Using VASP with r2SCAN, the elastic constant C12, shear modulus and mean nearest-neighbour distance were calculated for 7 crystals that contain tellurium. The table shows the results.

```
crystal,structure,C12 (GPa),shear modulus (GPa),mean nearest-neighbour distance (Å)
Cs4TeS,R-3m,10,4,3.605
Mg3CdTe4,P-43m,33,14,2.802
PtTe2,Pa-3,80,29,2.739
MgCd2Te2Se,P3m1,33,15,2.708
GaHgSbTe,R3m,28,22,2.685
IrSbTe,P2_13,61,89,2.667
Mg2TeS,R3m,33,17,2.539
```

Looking at the elastic constant C12 column, the highest value belongs to PtTe2 (80 GPa) and the lowest to Cs4TeS (10 GPa). A higher shear modulus mostly goes with a higher elastic constant C12 in this table. GaHgSbTe goes against this tendency. Its shear modulus is higher than that of Mg3CdTe4 (22 GPa against 14 GPa), yet its elastic constant C12, 28 GPa, is lower than the 33 GPa of Mg3CdTe4.